Listed: distance to the site's neighbours, density of states near the Fermi level and change in volume per atom of 16 point defects in crystals that contain tungsten. All values were calculated with PBE in VASP.

| crystal | crystal structure | defect | mean distance to neighbours (Å) | DOS within 0.4 eV of the Fermi level (states/eV per atom) | change in volume (%) |
|---|---|---|---|---|---|
| TaWN2 | P-6m2 | 25% O | 2.46 | 0.311 | 15.4 |
| NbWSi4 | C2/m | 12.5% Ga | 2.70 | 0.307 | 1.8 |
| ZrWC | P3m1 | Y-doped, cell of 27 atoms | 2.38 | 0.619 | 1.0 |
| RuWO5 | Pmma | Ta-doped, cell of 28 atoms | 1.96 | 0.217 | 0.8 |
| WSiC2 | P6_3mc | B-doped, cell of 32 atoms | 2.10 | 0.379 | 0.7 |
| TiWSi2 | P-6m2 | 12.5% Ga | 2.83 | 0.563 | 0.7 |
| Al7Pt3WMo | P312 | 11.1% Ga | 2.80 | 0.492 | 0.7 |
| WMo3N4 | P-3m1 | B-doped, cell of 32 atoms | 2.19 | 0.382 | 0.6 |
| WSi2 | I4/mmm | 20% Ti | 2.62 | 0.272 | 0.5 |
| ZrWN2 | P-6m2 | Ta-doped, cell of 32 atoms | 2.14 | 0.397 | 0.4 |
| W3MoSi7Ge | Amm2 | Ti-doped, cell of 24 atoms | 2.63 | 0.231 | 0.4 |
| Cr2WMoN4 | P3m1 | Ti-doped, cell of 32 atoms | 2.19 | 0.584 | −0.3 |
| Pt3W | I4/mmm | 20% Re | 2.80 | 0.703 | −0.3 |
| TaWMoP3 | P3m1 | Ti-doped, cell of 24 atoms | 2.51 | 0.418 | −0.4 |
| WMoSi2Ge2 | P4mm | V-doped, cell of 24 atoms | 2.65 | 0.243 | −0.6 |
| Ti4WC5 | R-3m | 20% N | 2.19 | 0.313 | −0.6 |

Sorting by the density of states near the Fermi level gives no clear ordering of the change in volume per atom. The 4 crystals that contain nitrogen have a mean change in volume per atom of 4.0 %, the others one of 0.4 %.